Table of ionisation energy, electron affinity and band gap for films that contain sodium

The table lists 15 films that contain sodium together with their ionisation energy, electron affinity and band gap, calculated with HSE06@PBE in GPAW. Before these calculations, the structures were relaxed with r2SCAN.

| crystal | crystal structure | film | ionisation energy (eV) | electron affinity (eV) | band gap (eV) |
|---|---|---|---|---|---|
| NaBF4(100) | Cmcm | 3.4 Å | 11.05 | 1.3 | 9.764 |
| NaReO4(001) | I4_1/a | 8.7 Å | 9.25 | 4.0 | 5.229 |
| NaF(110) | rock salt | 11.3 Å | 8.05 | 1.1 | 6.980 |
| NaBrO3(001) | P2_13 | 13.3 Å | 7.91 | 1.7 | 6.202 |
| NaCNO(11-20) | R3m | 3.5 Å | 7.63 | 1.4 | 6.221 |
| NaNO2(010) | Imm2 | 10.8 Å | 7.57 | 3.7 | 3.904 |
| NaBiF4(11-20) | R-3m | 6.0 Å | 7.32 | 2.1 | 5.187 |
| Na3BiO4(100) | I-42m | 13.1 Å | 7.15 | 4.8 | 2.351 |
| Na2PtH6(110) | Fm-3m | 7.7 Å | 6.93 | 2.2 | 4.714 |
| NaYS2(11-20) | R-3m | 3.9 Å | 6.30 | 2.2 | 4.151 |
| NaLuSeS(100) | I4_1md | 11.2 Å | 5.75 | 2.5 | 3.289 |
| NaHO(010) | P2_1/m | 11.8 Å | 5.58 | 1.3 | 4.268 |
| NaBiS2(11-20) | R-3m | 12.2 Å | 5.27 | 2.9 | 2.371 |
| Na2Se(110) | antifluorite | 14.5 Å | 5.26 | 2.4 | 2.852 |
| Na3Sb(0001) | P6_3/mmc | 4.8 Å | 3.10 | 2.0 | 1.097 |

A larger band gap goes, as a rule, with a higher ionisation energy. A counterexample is provided by NaHO(010) and Na3BiO4(100). The band gap is 4.268 eV for NaHO(010) and 2.351 eV for Na3BiO4(100), so that of NaHO(010) is larger. The ionisation energy is 5.58 eV for NaHO(010) and 7.15 eV for Na3BiO4(100), so that of NaHO(010) is lower. The highest ionisation energy in the table belongs to NaBF4(100), with 11.05 eV, and the lowest to Na3Sb(0001), with 3.10 eV. The mean ionisation energy is 8.81 eV over the 3 crystals that contain fluorine and 6.47 eV over the remaining ones.